## Calculated ionisation energy, minimum direct gap and electron affinity for films with (11-20) faces that contain arsenic

The following 20 films with (11-20) faces that contain arsenic were calculated with PBE in CP2K 2026.2. The table gives their ionisation energy, minimum direct gap and electron affinity. Before the present calculations, each structure was relaxed with PBEsol.

| crystal | crystal structure | film | ionisation energy (eV) | minimum direct gap (eV) | electron affinity (eV) |
|---|---|---|---|---|---|
| SrAs2O6(11-20) | P-31m | 7.4 Å | 7.247 | 2.4 | 4.87 |
| Al2GaAs3(11-20) | P3m1 | 4.0 Å | 5.553 | 1.9 | 3.77 |
| InBAsN(11-20) | R3m | 3.5 Å | 5.066 | 1.8 | 3.34 |
| Al2AsP(11-20) | P3m1 | 15.7 Å | 5.460 | 1.7 | 3.88 |
| Al5Sb4As(11-20) | R3m | 4.3 Å | 5.281 | 1.7 | 3.77 |
| In3As2N(11-20) | P3m1 | 4.0 Å | 5.248 | 1.5 | 3.78 |
| Al4InAs3P2(11-20) | R3m | 8.0 Å | 5.477 | 1.5 | 4.26 |
| Al2InAsP2(11-20) | P3m1 | 8.0 Å | 5.485 | 1.5 | 4.23 |
| ZnCdAsI(11-20) | R3m | 8.9 Å | 5.214 | 1.4 | 3.80 |
| Al2Ga2InAs5(11-20) | R3m | 8.1 Å | 5.072 | 1.4 | 4.03 |
| Ga5Sb2As2P(11-20) | R3m | 8.2 Å | 4.781 | 1.1 | 3.98 |
| GaInAs2(11-20) | R3m | 8.3 Å | 4.818 | 1.1 | 3.74 |
| Ga5Sb3As2(11-20) | R3m | 8.4 Å | 4.562 | 1.0 | 3.82 |
| Ga3Sb2As(11-20) | P3m1 | 8.5 Å | 4.606 | 0.9 | 3.91 |
| In3SbAsP(11-20) | P3m1 | 8.7 Å | 4.863 | 0.9 | 3.94 |
| GaInSbAs(11-20) | R3m | 8.6 Å | 4.628 | 0.9 | 3.73 |
| GaIn4SbAs4(11-20) | R3m | 8.6 Å | 4.813 | 0.9 | 3.93 |
| Al3AsN2(11-20) | P3m1 | 6.5 Å | 4.413 | 0.5 | 3.87 |
| Al2InAs3(11-20) | P3m1 | 6.2 Å | 5.254 | 0.5 | 4.89 |
| GaAlAs2(11-20) | R3m | 6.0 Å | 5.144 | 0.4 | 4.90 |

At 7.247 eV, the ionisation energy of SrAs2O6(11-20) is the highest in the set. The ionisation energy of Al3AsN2(11-20), 4.413 eV, is the lowest. In general, a higher ionisation energy goes with a larger minimum direct gap in this table. Compare Al2InAs3(11-20) and Ga5Sb2As2P(11-20): the ionisation energy is 5.254 eV for Al2InAs3(11-20) and 4.781 eV for Ga5Sb2As2P(11-20), so Al2InAs3(11-20) has the higher ionisation energy. Its minimum direct gap is nevertheless smaller, at 0.5 eV against 1.1 eV. Despite a similar ionisation energy of 5.281 eV for Al5Sb4As(11-20) and 5.254 eV for Al2InAs3(11-20), the two differ in minimum direct gap: 1.7 eV against 0.5 eV.